### Computed formation energy, band gap and lattice parameter a of selected crystals with the fluorite structure that contain fluorine

This table contains calculated values of formation energy, band gap and lattice parameter a for 8 crystals with the fluorite structure that contain fluorine. All calculations were done in VASP using PBE.

\begin{tabular}{lrrr}
\hline
crystal & formation energy (eV/atom) & band gap (eV) & a (Å) \\
\hline
CaF2 & -3.931 & 7.110 & 5.52 \\
SrF2 & -3.940 & 6.744 & 5.86 \\
MgF2 & -3.387 & 6.198 & 4.98 \\
BeF2 & -2.344 & 6.138 & 4.57 \\
PbF2 & -2.394 & 4.419 & 5.99 \\
ZnF2 & -2.159 & 3.245 & 5.08 \\
CdF2 & -2.179 & 2.867 & 5.49 \\
VF2 & -2.202 & 0.000 & 5.18 \\
\hline
\end{tabular}

CaF2 has the largest band gap (7.110 eV) and VF2 the smallest (0.000 eV). For most crystals in the table, a higher formation energy corresponds to a smaller band gap. This does not hold for ZnF2 and VF2: ZnF2 has the higher formation energy of the two, -2.159 eV/atom compared with -2.202 eV/atom, while its band gap of 3.245 eV is larger than the 0.000 eV of VF2. For BeF2 6.138 eV, MgF2 6.198 eV, CaF2 7.110 eV, SrF2 6.744 eV, where only one element changes down its group, the band gap rises at some steps and falls at others. CdF2 and VF2 differ little in formation energy (-2.179 eV/atom against -2.202 eV/atom) but clearly in band gap (2.867 eV against 0.000 eV).